Worked example on films with (001) faces: ionisation energy, surface energy and electron affinity

The table below listed the ionisation energy, surface energy and electron affinity of 8 films with (001) faces, all calculated with AM05 in SIESTA.

```
crystal       crystal structure    film  ionisation energy (eV)  surface energy (J/m²)  electron affinity (eV)
NaBr(001)             rock salt  11.9 Å                     6.2                    0.1                     1.7
RbReO4(001)              I4_1/a   9.7 Å                     7.3                    0.1                     3.1
PbF2(001)                  Pnma  15.7 Å                     6.3                    0.2                     1.9
AgAsO2(001)                  C2  18.9 Å                     5.0                    0.3                     2.7
MgS(001)              rock salt  15.5 Å                     5.3                    0.5                     2.6
YNbO4(001)                 P2/c  10.5 Å                     6.9                    1.0                     3.5
Ta2ZnO6(001)           P4_2/mnm  18.3 Å                     6.9                    2.0                     4.5
ZrHfO4(001)                P2_1  10.5 Å                     3.5                    2.6                     0.7
```

- On the whole, the ionisation energy was higher where the electron affinity was larger.
- Comparing AgAsO2(001) with NaBr(001) gave a counterexample. The electron affinity of AgAsO2(001), 2.7 eV, was larger than that of NaBr(001), 1.7 eV, whereas its ionisation energy, 5.0 eV, was lower than the 6.2 eV found for NaBr(001).
- In this set, the electron affinity ranged from 0.7 eV for ZrHfO4(001) to 4.5 eV for Ta2ZnO6(001).